## Shear modulus, elastic constant C44, formation energy and elastic constant C13 of crystals of space group P4/mmm

Each row of the table is one of 10 crystals of space group P4/mmm, and the columns give the shear modulus, elastic constant C44, formation energy and elastic constant C13. All values come from calculations with MACE-MPA-0, run in MACE 0.3.16.

```
crystal      shear modulus (GPa)  C44 (GPa)  formation energy (eV/atom)  C13 (GPa)
Sn2Pb2Te3Se                   20       11.7                     -0.3794         12
InPbSe2                       18       12.0                     -0.4871         25
SrZrTeO2                      36       12.2                     -2.2416         26
Ba2ZrSnS6                     28       22.0                     -1.3610         31
Ti6ZnAlC2                     80       71.3                     -0.5574         79
Al2Ir                         75       63.1                     -0.6762         80
Ba3Zr2TaO9                    84       72.4                     -3.2604         83
ZrTaB2                       131       99.8                     -0.5206         92
HfCo2Ge                       40       56.7                     -0.2796        133
Hf2Co4SiGe                    72       74.8                     -0.3751        142
```

The elastic constant C44 and the elastic constant C13 tend to go together in this table: a higher elastic constant C44 usually comes with a higher elastic constant C13. Not every pair follows the trend. Ti6ZnAlC2, whose elastic constant C44 is higher than that of HfCo2Ge (71.3 GPa versus 56.7 GPa), has an elastic constant C13 of 79 GPa, which is lower than the 133 GPa found for HfCo2Ge. Of all crystals in the table, Hf2Co4SiGe has the highest elastic constant C13 (142 GPa) and Sn2Pb2Te3Se the lowest (12 GPa).